Here we compare band gaps for 8 crystals of space group C2/m. The values come from calculations with revPBE, run in GPAW. All structures come from an earlier relaxation with PBE. Unlike the other values, the mean atomic mass is not computed. It is read off the formula.

| crystal | mean atomic mass (u) | band gap (eV) |
|---|---|---|
| In4GeO8 | 51 | 1.0 |
| ZrTiH4 | 24 | 0.0 |
| Sc4GeO8 | 29 | 3.3 |
| AlCu | 45 | 0.0 |
| Zr2HfMoS8 | 59 | 0.0 |
| K4AgAuBi2 | 110 | 0.7 |
| In2Si2O7 | 36 | 2.8 |
| Ti3NbO8 | 30 | 0.0 |

Compare band gap with mean atomic mass. No clear pattern emerges in this table. The 4 crystals that contain oxygen have a mean band gap of 1.8 eV. The others average 0.2 eV. Band gaps calculated with revPBE are usually smaller than measured ones.